The table lists 10 crystals of space group P4/mmm that contain nickel together with their elastic constant C44, product of resistivity and mean free path and Debye temperature. All values were calculated with PBEsol in the unnamed code.

```
crystal	C44 (GPa)	resistivity × mean free path (×10⁻¹⁶ Ω m²)	elastic Debye temperature (K)
AlNi2Cu	142.4	18.7	510.9
Al3NiAg2	61.0	14.0	335.0
TaAl3Ni2	128.8	12.7	466.4
In4NiAg	29.0	10.9	223.2
In2Ni	33.6	9.4	278.6
Ti2NiW	64.1	8.8	348.5
NiCu2Pt	103.7	6.6	337.7
NiW	169.8	6.5	379.8
NiIr3	240.2	4.8	437.6
NiRu	197.5	4.3	504.2
```

Look at the column for the elastic constant C44. Its largest entry, 240.2 GPa, is that of NiIr3. Its smallest entry, 29.0 GPa, is that of In4NiAg. Compare any two crystals in the table. In most cases, the one with the higher Debye temperature also has the higher elastic constant C44. AlNi2Cu and NiIr3 run against this tendency. Although AlNi2Cu has the higher Debye temperature (510.9 K, compared with 437.6 K for NiIr3), its elastic constant C44 of 142.4 GPa is lower than the 240.2 GPa of NiIr3.